## Volume per atom and maximum zone-centre phonon frequency without LO shift of crystals of space group I4/mmm

Below are 6 crystals of space group I4/mmm. The volume per atom and maximum zone-centre phonon frequency without LO shift in the table come from GFN1-xTB calculations run in tblite. The calculations do not produce the mean atomic mass. It is taken from the formula.

```
crystal  mean atomic mass (u)  volume per atom (Å³)  max. phonon at Γ, no LO shift (cm⁻¹)
Ag5I4F                 106.59                28.067                                168.94
Ag5Br4F                 87.80                24.584                                250.80
Ag5Cl4F                 70.01                21.945                                265.53
TaW6                   183.43                16.775                                214.66
Ti3MoC4                 35.95                 9.847                                554.71
Ti3VC4                  30.32                 9.288                                564.29
```

Of all entries, Ti3VC4 has the highest maximum zone-centre phonon frequency without LO shift (564.29 cm⁻¹), while the maximum zone-centre phonon frequency without LO shift of Ag5I4F is lowest (168.94 cm⁻¹). There is a tendency for the mean atomic mass to be lower where the maximum zone-centre phonon frequency without LO shift is higher. An exception to this is TaW6 compared with Ag5I4F. Its maximum zone-centre phonon frequency without LO shift is higher (214.66 cm⁻¹ against 168.94 cm⁻¹), and still its mean atomic mass (183.43 u) is higher than that of Ag5I4F (106.59 u). Of these crystals, 3 contain fluorine. Their mean maximum zone-centre phonon frequency without LO shift is 228.42 cm⁻¹, while the others have a mean of 444.55 cm⁻¹.